For 9 crystals that contain indium, the bulk modulus and Young's modulus were computed with MACE-MPA-0+D3(BJ), using MACE. The results are given in the table.

```
crystal        structure  bulk modulus (GPa)  Young's modulus (GPa)
ScAl2InN4           Pmmm              245.51                 357.15
AlGa5In2O12           P1              142.60                 161.69
ScInN2              P3m1              116.76                 114.55
In8As5P3              P2               63.88                  62.88
GaIn3As3P           Amm2               60.21                  61.94
Al2In2Sb3P          Pmm2               56.84                  58.15
In5Sb2As2P          Imm2               51.07                  49.24
In3Sb3Te2SeS6         Cm               33.52                  43.27
InTe            P6_3/mmc               22.84                  30.35
```

Every crystal keeps its place whether the table is sorted by bulk modulus or by Young's modulus. The mean Young's modulus is 192.33 GPa for the 3 crystals that contain aluminium and 60.37 GPa for all others. A word of caution: calculations like these cannot show whether all of these crystals can be made, and a few of them exist only on paper.